## Table of crystals of space group Pmn2_1 that contain silicon: formation energy and volume per atom

Calculated formation energy and volume per atom are given for 11 crystals of space group Pmn2_1 that contain silicon. The calculations were done with MACE-MPA-0 in MACE 0.3.16.

<table>
<tr><th>crystal</th><th>formation energy (eV/atom)</th><th>volume per atom (Å³)</th></tr>
<tr><td>SiPbO4</td><td>-1.694</td><td>11.1</td></tr>
<tr><td>HfTi3Si4</td><td>-0.766</td><td>15.4</td></tr>
<tr><td>TaIr2MoSi2</td><td>-0.681</td><td>14.4</td></tr>
<tr><td>HfPtSi2</td><td>-0.600</td><td>15.5</td></tr>
<tr><td>TiRuSi2</td><td>-0.599</td><td>13.9</td></tr>
<tr><td>MgCu2SiSe4</td><td>-0.543</td><td>22.6</td></tr>
<tr><td>Ni4SiGe</td><td>-0.429</td><td>11.4</td></tr>
<tr><td>CoNiSiGe</td><td>-0.404</td><td>12.6</td></tr>
<tr><td>TiCoSiGe</td><td>-0.392</td><td>13.5</td></tr>
<tr><td>Ni2SiAs</td><td>-0.375</td><td>13.2</td></tr>
<tr><td>Si2SnC</td><td>0.355</td><td>18.3</td></tr>
</table>

The formation energy and the volume per atom are not related in any clear way here. The crystals that contain nickel number 3. A mean volume per atom of 12.4 Å³ is found for them, against 15.6 Å³ for the rest. The volume per atom ranges from 11.1 Å³ for SiPbO4 to 22.6 Å³ for MgCu2SiSe4.